Computed gap between filled and empty levels and maximum atomic spin moment for a set of point defects in crystals that contain calcium

Using VASP at the PBE level, we have calculated the gap between filled and empty levels and maximum atomic spin moment of 19 point defects in crystals that contain calcium. The results are collected in the table below.

| crystal | crystal structure | defect | gap between filled and empty levels (eV) | max. spin moment of an atom (μB) |
|---|---|---|---|---|
| BaSrCa2N2Cl2 | R3m | S-doped, cell of 32 atoms | 0.000 | 0.21 |
| CaGe2O5 | P-1 | Ge vacancy (site 3 of 3), cell of 31 atoms | 0.000 | 0.75 |
| CaMnO3 | Pnma | 8.33% N | 0.045 | 2.70 |
| CaCeZr2O7 | Imma | Sb-doped, cell of 44 atoms | 0.000 | 0.27 |
| CaCrO4 | I4_1/amd | Ca vacancy, cell of 35 atoms | 0.000 | 0.16 |
| CaClF | Pmmn | 25% Se, +1.2% biaxial strain in the (100) plane | 0.044 | 0.49 |
| Sr2CaO3 | P-3m1 | Ca vacancy, −2.4% biaxial strain in the (0001) plane, cell of 23 atoms | 0.000 | 0.22 |
| Ca3PCl3 | Pm-3m | Cl vacancy, cell of 27 atoms | 0.546 | 0.03 |
| CaPtO3 | Cmcm | Ca-on-Pt antisite, cell of 30 atoms | 0.000 | 0.27 |
| CaCuF4 | I4/mcm | S-doped, cell of 24 atoms | 0.000 | 0.70 |
| CaH2 | Pnma | H vacancy (11-fold site), cell of 47 atoms | 0.860 | 0.05 |
| Rb2CaSnCl6 | R3 | Rb vacancy (site 1 of 2), cell of 29 atoms | 0.229 | 0.30 |
| CaCdF4 | Pmmn | Ag-doped, cell of 24 atoms | 0.453 | 0.56 |
| CaMn2O4 | Fddd | Co-doped, cell of 28 atoms | 0.128 | 3.49 |
| Ba2CaMoO6 | I4/m | Mo vacancy, cell of 39 atoms | 0.029 | 0.78 |
| Ca3PI3 | Pm-3m | I vacancy, cell of 27 atoms | 0.510 | 0.03 |
| Ca2NF | R-3m | N vacancy, cell of 27 atoms | 0.401 | 0.03 |
| CaCd5O6 | C2/m | N-doped, cell of 24 atoms | 0.000 | 0.38 |
| CaAs2O6 | P-31m | Si-doped, cell of 27 atoms | 0.000 | 0.11 |

For the crystals listed, knowledge of the maximum atomic spin moment gives little indication of the gap between filled and empty levels.